Poisson's ratio and transverse speed of sound of crystals of space group Im-3m

The table below lists the Poisson's ratio and transverse speed of sound of 11 crystals of space group Im-3m, as calculated with SevenNet-0 in SevenNet 0.13.0.

```
crystal      Poisson's ratio  transverse speed of sound (km/s)
MnZn4                 0.3374                             2.237
Na4Ta3NbO12           0.2768                             4.071
Rb3NaMg4F12           0.2561                             3.208
Ta7In                 0.4564                             1.031
Mn3FeIr12             0.3816                             1.940
W3Sb7                 0.3839                             1.713
Cs4SnPb3F12           0.3268                             1.710
Ba4ZrSn3O12           0.2541                             3.548
Nb4Co7Ge6             0.3621                             2.615
Hf3NbAl12             0.4075                             1.911
AgMo7                 0.4309                             1.773
```

For most pairs of crystals in the table, the one with the higher transverse speed of sound has the lower Poisson's ratio. One departure from this pattern concerns Mn3FeIr12 and Cs4SnPb3F12. The transverse speed of sound of Mn3FeIr12 is higher (1.940 km/s against 1.710 km/s), while its Poisson's ratio is higher (0.3816 against 0.3268). At the upper end of the transverse speed of sound values stands Na4Ta3NbO12, with 4.071 km/s. At the lower end stands Ta7In, with 1.031 km/s.